### Calculated volume per atom and density for crystals that contain titanium

This table covers 10 crystals that contain titanium. It gives their volume per atom and density, calculated with PBE. The program was VASP 6.6.1. The mean atomic mass is taken directly from the formula.

| crystal | structure | volume per atom (Å³) | density (g/cm³) | mean atomic mass (u) |
|---|---|---|---|---|
| TiOs4Sb | F-43m | 16.8 | 15.34 | 155.1 |
| Ti3Ta5 | Cmmm | 18.0 | 12.06 | 131.0 |
| TiTl | P4/nmm | 22.4 | 9.33 | 126.1 |
| TiIn5 | P-62m | 24.6 | 7.01 | 103.7 |
| TiCo | CsCl type | 13.3 | 6.69 | 53.4 |
| Zr3TiB4 | P-6m2 | 13.0 | 5.82 | 45.6 |
| Ti2CuB2 | R-3m | 11.2 | 5.38 | 36.2 |
| Ti5N2O3 | P-6m2 | 9.8 | 5.33 | 31.5 |
| Ti3Se | P6/mmm | 17.5 | 5.27 | 55.6 |
| CaTi3 | Fm-3m | 20.5 | 3.71 | 45.9 |

There is a positive tendency. Where the mean atomic mass is higher, the density is mostly higher too. An exception: Ti3Se has a higher mean atomic mass than Zr3TiB4 (55.6 u against 45.6 u). Its density is lower all the same (5.27 g/cm³ against 5.82 g/cm³). For Ti3Se the mean atomic mass is higher than for Zr3TiB4. The density of Ti3Se is nonetheless lower. This follows from the volumes per atom, 17.5 Å³ for Ti3Se and 13.0 Å³ for Zr3TiB4. The density is highest for TiOs4Sb, 15.34 g/cm³, and lowest for CaTi3, 3.71 g/cm³.